## Computed surface energy and mean nearest-neighbour distance of films with (110) faces

Listed are 19 films with (110) faces with their surface energy and mean nearest-neighbour distance, all calculated with PET-MAD-S 1.6 as implemented in UPET 0.3.1.

| crystal | crystal structure | film | surface energy (J/m²) | mean nearest-neighbour distance (Å) |
|---|---|---|---|---|
| ScAuSn(110) | half-Heusler | 4.5 Å | 1.30 | 2.7315 |
| Ti2CN(110) | P4/mmm | 6.4 Å | 1.67 | 2.0821 |
| PtIr4(110) | I4/m | 8.6 Å | 3.08 | 2.6394 |
| MgIn(110) | P4/mmm | 18.3 Å | 0.62 | 3.1408 |
| Cs2RbI3(110) | I4/mmm | 11.3 Å | 0.10 | 3.7452 |
| AgSe(110) | zinc blende | 12.4 Å | 0.33 | 2.5282 |
| WSiGe(110) | I4mm | 11.6 Å | 1.73 | 2.5716 |
| ZrOs(110) | CsCl type | 9.3 Å | 2.61 | 2.7541 |
| AlAs(110) | zinc blende | 4.1 Å | 0.68 | 2.3899 |
| AgGaS2(110) | I-42d | 6.1 Å | 0.48 | 2.2824 |
| Al2Ru(110) | I4/mmm | 4.4 Å | 1.94 | 2.5618 |
| Ge2N2O(110) | Imm2 | 11.8 Å | 1.75 | 1.7658 |
| IrSnSe(110) | P2_1/c | 8.6 Å | 1.23 | 2.4815 |
| NaCl(110) | rock salt | 12.1 Å | 0.39 | 2.7345 |
| CaB6(110) | Pm-3m | 11.7 Å | 3.44 | 1.8423 |
| ReTe2(110) | Pa-3 | 4.6 Å | 0.83 | 2.6295 |
| GaAlN2(110) | P4/mmm | 10.3 Å | 1.26 | 2.0397 |
| YPdGe(110) | half-Heusler | 4.5 Å | 1.17 | 2.5851 |
| SrC2(110) | I4/mmm | 11.6 Å | 0.40 | 1.7614 |

No clear link between mean nearest-neighbour distance and surface energy appears among these crystals.